The density of states near the Fermi level and Fermi velocity of 15 crystals of the NiAs type were computed at the LDA level with SIESTA. The table below gives the results. Before these calculations, the structures were relaxed with PBEsol. Unlike the other columns, the mean atomic mass came from the formula rather than from the calculations.

```
crystal	DOS within 0.2 eV of the Fermi level (states/eV per atom)	mean Fermi velocity (×10⁵ m/s)	mean atomic mass (u)
NbN	0.205	4.7	53.5
TaN	0.259	4.9	97.5
BP	0.264	10.3	20.9
ZrN	0.369	4.7	52.6
MoN	0.465	7.0	55.0
NiTe	0.595	4.9	93.1
NiS	0.619	3.6	45.4
CrAs	0.635	3.6	63.5
NiBi	0.643	6.2	133.8
CrN	0.705	3.7	33.0
NbRu	0.756	5.1	97.0
FeAs	0.956	3.1	65.4
VSe	1.045	2.4	65.0
FeSe	1.100	2.6	67.4
NbAg	1.144	2.4	100.4
```

In general, the density of states near the Fermi level was lower where the Fermi velocity was higher. An exception appeared between NiBi and NbN. The Fermi velocity was 6.2 ×10⁵ m/s for NiBi and 4.7 ×10⁵ m/s for NbN, but the density of states near the Fermi level was 0.643 states/eV per atom and 0.205 states/eV per atom, so the density of states near the Fermi level of NiBi was higher. A further departure was recorded for NbRu relative to NiS. Its Fermi velocity was higher (5.1 ×10⁵ m/s against 3.6 ×10⁵ m/s), and its density of states near the Fermi level was nevertheless higher (0.756 states/eV per atom against 0.619 states/eV per atom).